Results for crystals with the rock-salt structure: maximum atomic spin moments

Calculations with HSE06 in the unnamed plane-wave code provided the maximum atomic spin moments of the 8 crystals with the rock-salt structure collected in the following table. The atomic positions and cell shapes were taken from earlier relaxations carried out with PBEsol. Unlike the other quantities, the mean atomic mass is determined by the formula alone and was not calculated.

| crystal | max. spin moment of an atom (μB) | mean atomic mass (u) |
|---|---|---|
| FeO | 3.6 | 35.92 |
| MnSe | 4.5 | 66.95 |
| NdS | 3.1 | 88.15 |
| CoO | 2.7 | 37.47 |
| FeTe | 3.5 | 91.72 |
| MnO | 4.2 | 35.47 |
| MnTe | 4.5 | 91.27 |
| NiO | 1.7 | 37.35 |

A comparison of averages gives a mean maximum atomic spin moment of 4.4 μB for the 3 crystals that contain manganese, against 2.9 μB for all other entries. The mean atomic mass does not follow the maximum atomic spin moment in any recognizable way across the crystals listed.